## Mercury vacancies: maximum shift of a host atom and outward shift of the neighbours

Below are the maximum shift of a host atom and outward shift of the neighbours of 20 mercury vacancies. They come from Stillinger-Weber calculations in LAMMPS.

| crystal | crystal structure | defect | max. shift of a host atom (Å) | mean outward shift of neighbours (Å) |
|---|---|---|---|---|
| HgTe | wurtzite | Hg vacancy, cell of 35 atoms | 0.594 | -0.586 |
| CdHg5Te6 | P31m | Hg vacancy (site 1 of 2), cell of 35 atoms | 0.602 | -0.581 |
| Cd2HgTe3 | I-4m2 | Hg vacancy, cell of 29 atoms | 0.574 | -0.570 |
| Cd3HgTe4 | Pm | Hg vacancy, cell of 31 atoms | 0.582 | -0.563 |
| ZnCdHgTe3 | P3m1 | Hg vacancy, cell of 23 atoms | 0.563 | -0.548 |
| ZnHgS2 | P3m1 | Hg vacancy (site 3 of 3), cell of 35 atoms | 0.538 | -0.496 |
| Zn3Hg2S5 | R3m | Hg vacancy (site 1 of 2), cell of 29 atoms | 0.598 | -0.493 |
| Zn2CdHgS4 | R3m | Hg vacancy, cell of 31 atoms | 0.538 | -0.488 |
| Zn3Hg2Se3S2 | R3m | Hg vacancy (next to 3 S and 1 Se), cell of 29 atoms | 0.490 | -0.366 |
| Zn4Hg2SeS5 | R3m | Hg vacancy (next to 3 S and 1 Se), cell of 35 atoms | 0.452 | -0.339 |
| Hg2SeS | P-4m2 | Hg vacancy, cell of 31 atoms | 0.488 | -0.178 |
| Cd3HgSe4 | R3m | Hg vacancy, cell of 31 atoms | 0.011 | -0.008 |
| CdHg2Se3 | P3m1 | Hg vacancy (site 1 of 2), cell of 23 atoms | 0.005 | -0.004 |
| CdHg2S3 | P3m1 | Hg vacancy (site 1 of 2), cell of 23 atoms | 0.003 | -0.003 |
| HgS | zinc blende | Hg vacancy, cell of 31 atoms | 0.000 | 0.000 |
| Cd3HgSeS3 | P3m1 | Hg vacancy, cell of 31 atoms | 0.014 | 0.007 |
| Cd2HgS3 | I-4m2 | Hg vacancy, +1% biaxial strain in the (001) plane, cell of 29 atoms | 0.024 | 0.021 |
| ZnHgTeS | P3m1 | Hg vacancy, cell of 35 atoms | 0.072 | 0.044 |
| CdHgTeSe | P3m1 | Hg vacancy, cell of 35 atoms | 0.137 | 0.087 |
| CdHgTeS | R3m | Hg vacancy, cell of 27 atoms | 0.205 | 0.136 |

The largest outward shift of the neighbours in the table belongs to the Hg vacancy in CdHgTeS (0.136 Å). The smallest outward shift of the neighbours belongs to the Hg vacancy in HgTe (-0.586 Å). A trend links the two properties. When the maximum shift of a host atom is larger, the outward shift of the neighbours is usually smaller.

An exception is the Hg vacancy in CdHgTeS. Its maximum shift of a host atom of 0.205 Å is larger than the 0.005 Å of the Hg vacancy in CdHg2Se3. Its outward shift of the neighbours of 0.136 Å is larger than the -0.004 Å of the Hg vacancy in CdHg2Se3. The Hg vacancy in CdHgTeSe and the Hg vacancy in CdHg2S3 also break the trend. The Hg vacancy in CdHgTeSe has the larger maximum shift of a host atom (0.137 Å vs. 0.003 Å), yet its outward shift of the neighbours is larger than that of the Hg vacancy in CdHg2S3 (0.087 Å vs. -0.003 Å).